## Results for point defects in crystals that contain niobium: change in volume per atom and substitution energy

Calculations with SevenNet-0 in SevenNet give the change in volume per atom and substitution energy for each of the 11 point defects in crystals that contain niobium in the table.

| crystal | crystal structure | defect | change in volume (%) | substitution energy (eV) |
|---|---|---|---|---|
| Nb3Au2 | I4/mmm | Pt-doped, cell of 25 atoms | −0.534 | −0.58 |
| Nb4VC2N3 | P-6m2 | Mn-doped, cell of 40 atoms | −0.265 | 1.21 |
| Nb3Sn | Pm-3n | Ta-doped, cell of 32 atoms | −0.009 | 0.11 |
| TiNbSi4 | Amm2 | Ta-doped, cell of 30 atoms | 0.192 | 0.44 |
| HfNbN2 | P-6m2 | C-doped, cell of 36 atoms | 0.359 | 1.41 |
| TiNbRu2 | Heusler | Ag-doped, cell of 32 atoms | 1.071 | 2.08 |
| Nb4AsP3 | Pmm2 | Te-doped, cell of 32 atoms | 1.404 | 0.87 |
| NbCr2 | cubic Laves | Ti-doped, cell of 24 atoms | 1.431 | 0.46 |
| TaNb2CN2 | P3m1 | Sn-doped, cell of 24 atoms | 1.608 | 3.72 |
| TaNbO5 | Pmc2_1 | Cl-doped, cell of 28 atoms | 4.949 | 2.32 |
| TaNb2N3 | P-6m2 | Se-doped, cell of 24 atoms | 5.025 | 3.83 |

There is a general trend in the table. When the change in volume per atom is larger, the substitution energy is in most cases higher as well. Compare Ti-doped NbCr2 with C-doped HfNbN2: the change in volume per atom is larger for Ti-doped NbCr2 (1.431 %) than for C-doped HfNbN2 (0.359 %), while the substitution energy of Ti-doped NbCr2 (0.46 eV) is lower than that of C-doped HfNbN2 (1.41 eV). This is an exception to the tendency. With 3.83 eV, the substitution energy of Se-doped TaNb2N3 is the highest in the table. The substitution energy of Pt-doped Nb3Au2, −0.58 eV, is the lowest.

The energies are for neutral defects, where atoms are exchanged with the pure elements.